The table lists the maximum shift of a host atom and outward shift of the neighbours of 15 point defects in crystals that contain aluminium, calculated with EAM in LAMMPS.

\begin{tabular}{lrrrr}
\hline
crystal & crystal structure & defect & max. shift of a host atom (Å) & mean outward shift of neighbours (Å) \\
\hline
Al2Co & CdI2 type & Al-on-Co antisite, cell of 27 atoms & 0.148 & 0.1 \\
Al3Cu & C2/m & Al-on-Cu antisite, cell of 48 atoms & 0.070 & 0.0 \\
AlCu3 & P4/mmm & Al-on-Cu antisite (site 2 of 2), cell of 32 atoms & 0.091 & 0.0 \\
Al7Ni & C2/m & Ni vacancy, cell of 31 atoms & 0.082 & 0.0 \\
Al3Ni & Cmmm & Ni vacancy, cell of 47 atoms & 0.053 & 0.0 \\
AlAg & Pm & Al-on-Ag antisite (site 3 of 4), cell of 32 atoms & 0.011 & 0.0 \\
ZrAl2 & P6\_3/mmc & Al-on-Zr antisite, cell of 36 atoms & 0.040 & 0.0 \\
Ti2Al5 & R-3m & Al-on-Ti antisite, cell of 28 atoms & 0.027 & 0.0 \\
AlPtMo6 & Pm-3 & Pt-on-Al antisite, cell of 32 atoms & 0.008 & 0.0 \\
TiAl & WC type & Al-on-Ti antisite, cell of 36 atoms & 0.012 & 0.0 \\
Al2Cu & I4/mcm & Cu-on-Al antisite, cell of 24 atoms & 0.203 & 0.0 \\
Al7Cu & Cmmm & Cu-on-Al antisite (next to 12 Al), cell of 32 atoms & 0.034 & 0.0 \\
Al5Cu & P-3m1 & Al vacancy (site 2 of 5), cell of 47 atoms & 0.088 & 0.0 \\
AlNi & CsCl type & Ni vacancy, cell of 31 atoms & 0.057 & -0.1 \\
Al3CoNi2 & Cmmm & Ni vacancy, cell of 23 atoms & 0.081 & -0.1 \\
\hline
\end{tabular}

In this set, the outward shift of the neighbours did not follow the maximum shift of a host atom in any clear way. The maximum shift of a host atom was largest for the Cu-on-Al antisite in Al2Cu, with 0.203 Å, and smallest for the Pt-on-Al antisite in AlPtMo6, with 0.008 Å.